Using CP2K 2026.2 at the optB88-vdW level, we calculated the volume per atom and elastic constant C13 of 10 crystals of space group R-3m. The results are tabulated below.

| crystal | volume per atom (Å³) | C13 (GPa) |
|---|---|---|
| As2Te2Se | 28.05 | 20 |
| GeSnN2 | 13.67 | 68 |
| CsBiS2 | 31.28 | 29 |
| SiC | 11.09 | 37 |
| LaTlSe2 | 32.69 | 27 |
| SiGe | 22.10 | 26 |
| GaAgO2 | 12.57 | 68 |
| AgBiO2 | 19.34 | 72 |
| Sc2Te2Se | 28.07 | 13 |
| KLaTe2 | 38.95 | 17 |

The largest volume per atom in the table belongs to KLaTe2, at 38.95 Å³, and the smallest to SiC, at 11.09 Å³. There is a broad tendency for a higher elastic constant C13 to go with a smaller volume per atom. AgBiO2 and SiC go against this tendency. AgBiO2 has the higher elastic constant C13 (72 GPa against 37 GPa), yet its volume per atom is larger (19.34 Å³ against 11.09 Å³). A second departure from the trend is found for CsBiS2 and As2Te2Se. Although the elastic constant C13 of CsBiS2 is higher (29 GPa compared with 20 GPa), its volume per atom is larger, at 31.28 Å³ against 28.05 Å³ for As2Te2Se. The mean volume per atom is 31.69 Å³ among the 3 crystals that contain tellurium and 20.39 Å³ among the rest.